Computed degree of spin polarisation near the Fermi level and maximum atomic spin moment for a set of crystals that contain palladium

The table below gives the degree of spin polarisation near the Fermi level and maximum atomic spin moment for 8 crystals that contain palladium. All values were obtained from SCAN calculations carried out in GPAW 26.7.0. The crystal structures used in these calculations had been relaxed beforehand with PBEsol.

| crystal | degree of spin polarisation (%) | max. spin moment of an atom (μB) |
|---|---|---|
| Fe2CoPd (P4/mmm) | 40.4 | 3.072 |
| FePd (P4/mmm) | 53.6 | 3.161 |
| CoPd (P4/mmm) | 64.9 | 2.106 |
| Fe2Pd (I4/mmm) | 66.1 | 3.017 |
| FePd (R-3m) | 67.2 | 3.113 |
| FePd (NiAs type) | 68.5 | 3.098 |
| FePd (CsCl type) | 71.8 | 3.242 |
| CoPd (CsCl type) | 77.8 | 2.119 |

No systematic correlation between the maximum atomic spin moment and the degree of spin polarisation near the Fermi level is apparent in these data. Among the crystals considered, FePd (CsCl type) has the largest maximum atomic spin moment (3.242 μB), whereas CoPd (P4/mmm) has the smallest maximum atomic spin moment (2.106 μB).